Elemental crystals: calculated Fermi velocity and density of states near the Fermi level

Listed below are 15 elemental crystals with their Fermi velocity and density of states near the Fermi level, all calculated with revPBE using Elk. The geometries used here come from an earlier relaxation with PBEsol.

```
crystal   mean Fermi velocity (×10⁵ m/s)  DOS within 0.2 eV of the Fermi level (states/eV per atom)
Pd (hcp)                           2.521                                                      2.274
Ni (fcc)                           2.949                                                      1.586
Pd (fcc)                           2.971                                                      2.115
Zr (hcp)                           3.373                                                      1.003
V (bcc)                            4.088                                                      1.709
Ta (hcp)                           4.990                                                      1.238
Nb (bcc)                           5.725                                                      1.482
Ta (bcc)                           6.110                                                      1.300
Rh (fcc)                           6.214                                                      1.269
Rb (bcc)                           7.387                                                      0.883
K (bcc)                            8.491                                                      0.718
Na (bcc)                          10.687                                                      0.458
Au (fcc)                          13.522                                                      0.281
Sn (bcc)                          15.000                                                      0.571
Sn (fcc)                          15.095                                                      0.530
```

As a tendency, the density of states near the Fermi level and the Fermi velocity move in opposite directions. An exception appears when Nb is compared with Zr. With a density of states near the Fermi level of 1.482 states/eV per atom against 1.003 states/eV per atom, Nb has the higher density of states near the Fermi level, while its Fermi velocity (5.725 ×10⁵ m/s) is higher than that of Zr (3.373 ×10⁵ m/s). A similar exception appears for Ta (bcc) relative to Ta (hcp). Its density of states near the Fermi level is higher (1.300 states/eV per atom against 1.238 states/eV per atom), while its Fermi velocity is higher (6.110 ×10⁵ m/s against 4.990 ×10⁵ m/s).